For 13 crystals that contain arsenic, the table gives the density and mean nearest-neighbour distance, as calculated with LDA in VASP 6.6.1. The column of mean atomic mass is derived from the formula alone.

| crystal | mean atomic mass (u) | density (g/cm³) | mean nearest-neighbour distance (Å) |
|---|---|---|---|
| In4Sb2AsP (Aem2) | 101 | 5.657 | 2.61 |
| B2AsN (Pm) | 28 | 4.626 | 1.67 |
| B2AsP (P-4m2) | 32 | 4.288 | 1.98 |
| AlGa5Sb4As2 (C222) | 84 | 5.389 | 2.55 |
| Ga3AlAs4 (P-4m2) | 67 | 5.012 | 2.43 |
| InAu2As (Pmn2_1) | 146 | 12.491 | 2.67 |
| Ga5InSbAs5 (P3m1) | 80 | 5.548 | 2.46 |
| Ga2InAs3 (I-4m2) | 80 | 5.566 | 2.47 |
| GaInAs2 (Pmn2_1) | 84 | 5.625 | 2.47 |
| Cu3AuAs2 (P-4m2) | 90 | 10.134 | 2.46 |
| AlIn6Sb3As4 (Imm2) | 99 | 5.587 | 2.64 |
| ZnSiSbAs (I2_12_12_1) | 73 | 5.092 | 2.45 |
| Ga3In2Bi2As3 (R3m) | 108 | 6.523 | 2.58 |

In most cases, the crystal with the larger mean nearest-neighbour distance also has the higher mean atomic mass. This does not hold for Ga2InAs3 and Cu3AuAs2. The mean nearest-neighbour distance of Ga2InAs3, 2.47 Å, exceeds the 2.46 Å of Cu3AuAs2, but the mean atomic mass of Ga2InAs3 is lower: 80 u against 90 u. Of all entries, InAu2As has the largest mean nearest-neighbour distance and B2AsN the smallest: 2.67 Å and 1.67 Å.